The table lists 9 crystals of space group Fm-3m with their Young's modulus and Poisson's ratio. All values were calculated with SevenNet-l3i5 in SevenNet.

```
crystal,Young's modulus (GPa),Poisson's ratio
KLiTa2O6,271,0.2640
KLaTi2O6,244,0.2628
MnFePt6,243,0.3336
CaSn2PbO6,206,0.2631
BaSrNb2O6,194,0.3086
NbMo3,95,0.4334
HfZnF6,80,0.3461
Na6Te2ClO8F,36,0.2996
Ca2TiMoO6,16,0.4845
```

Crystals with a higher Poisson's ratio tend to have a lower Young's modulus. The rule is not strict. MnFePt6 is an exception. Its Poisson's ratio is higher than that of Na6Te2ClO8F (0.3336 against 0.2996). Yet its Young's modulus is higher: 243 GPa against 36 GPa. Of all the crystals here, Ca2TiMoO6 has the highest Poisson's ratio: 0.4845. At the other end sits KLaTi2O6, with 0.2628.